Single layers compared by density of states near the Fermi level and work function

Values: density of states near the Fermi level and work function of 6 single layers, obtained from SCAN calculations run in GPAW. Before these calculations, the structures were relaxed using PBEsol.

```
crystal  DOS within 0.2 eV of the Fermi level (states/eV per atom)  work function (eV)
NbWTe3S                                                        0.7               5.064
Nb2GeO2                                                        0.6               5.274
NbWSe3S                                                        0.6               5.638
Mo3Se4                                                         0.5               4.874
HfNbSe4                                                        0.4               5.064
TiSe2                                                          0.2               5.392
```

Here density of states near the Fermi level and work function vary without a clear connection.